### Band gaps of crystals of the CsCl type: Calculated Values

Calculated with G0W0@PBEsol in VASP, the band gaps of 6 crystals of the CsCl type are collected in the table below. Before these calculations, all structures had been relaxed with PBE. Unlike the other columns, the mean atomic mass follows directly from the formula.

| crystal | mean atomic mass (u) | band gap (eV) |
|---|---|---|
| NaF | 21 | 9.90 |
| NaCl | 29 | 6.61 |
| LiCl | 21 | 6.52 |
| CsI | 130 | 5.64 |
| RbI | 106 | 5.30 |
| NaBr | 51 | 5.19 |

Where the band gap is larger, the mean atomic mass is usually lower. The tendency fails for CsI and NaBr. Although CsI has the larger band gap, 5.64 eV against 5.19 eV, its mean atomic mass of 130 u is higher than the 51 u of NaBr. Replacing one element by the next heavier one in its group lowers the band gap each time: NaF 9.90 eV, NaCl 6.61 eV, NaBr 5.19 eV.